Table of crystals of space group R-3m with their shear modulus, band gap and elastic constant C12

This covers 10 crystals of space group R-3m. The shear modulus, band gap and elastic constant C12 in the table were all obtained from PBEsol calculations in VASP.

```
crystal     shear modulus (GPa)  band gap (eV)  C12 (GPa)
NaInS2                     31.0          1.791      36.90
Sn2SeO3                    43.0          1.589      42.99
Al3GaH12                   30.5          1.886      12.72
Zn2Al3InO8                 90.8          2.740     111.95
Ni2SeS                     44.2          0.000     113.84
NaInSe2                    25.1          1.008      29.81
RbClF2                     10.3          3.444      14.14
Ba2PI                      15.3          1.124      16.73
Li6BiSb                    25.7          0.519      12.97
NaInTe2                    17.6          0.000      24.20
```

Ni2SeS has the highest elastic constant C12 in the table (113.84 GPa), and Al3GaH12 has the lowest elastic constant C12 (12.72 GPa). Crystals with a higher shear modulus mostly have a higher elastic constant C12 as well, though not in every case. A case that breaks the pattern is Al3GaH12. Its shear modulus is higher than that of Ba2PI (30.5 GPa vs. 15.3 GPa), and still its elastic constant C12 is lower, 12.72 GPa against 16.73 GPa for Ba2PI. Down one group of the periodic table, NaInS2 36.90 GPa, NaInSe2 29.81 GPa, NaInTe2 24.20 GPa, the elastic constant C12 drops at each step.